# Calculated minimum direct gap, volume per atom and effective hole mass of crystals that contain aluminium

For each of 8 crystals that contain aluminium, the table gives the minimum direct gap, volume per atom and effective hole mass as calculated with PBE in VASP.

```
crystal     structure  minimum direct gap (eV)  volume per atom (Å³)  hole mass (mₑ)
RbAlO2         Pna2_1                    3.738                  16.1            1.93
YSc2AlN4           Cm                    1.337                  11.7            0.48
YAlGa4N6           Cm                    2.111                  12.5            1.51
Al4SbAs2P          Cm                    0.959                  24.4            0.23
Al3Ga3WO12         R3                    3.058                   9.9            2.23
Al3B3AsP5        Pmm2                    0.652                  16.4            0.31
Al5BN6           P3m1                    4.010                   9.9            0.83
Al4GaSb5           Cm                    0.891                  30.2            0.13
```

On the whole, a larger volume per atom goes with a smaller effective hole mass. One departure from the tendency involves RbAlO2 and YSc2AlN4. Although RbAlO2 has the larger volume per atom of the two, at 16.1 Å³ against 11.7 Å³, its effective hole mass of 1.93 mₑ is larger than the 0.48 mₑ of YSc2AlN4. A nearly identical volume per atom need not mean a similar effective hole mass, as RbAlO2 (16.1 Å³, 1.93 mₑ) and Al3B3AsP5 (16.4 Å³, 0.31 mₑ) show. Volumes from PBE tend to be a little larger than measured, which makes the densities a little too low. Whether every crystal listed here can actually be made is not established by these calculations. Some are known only on paper.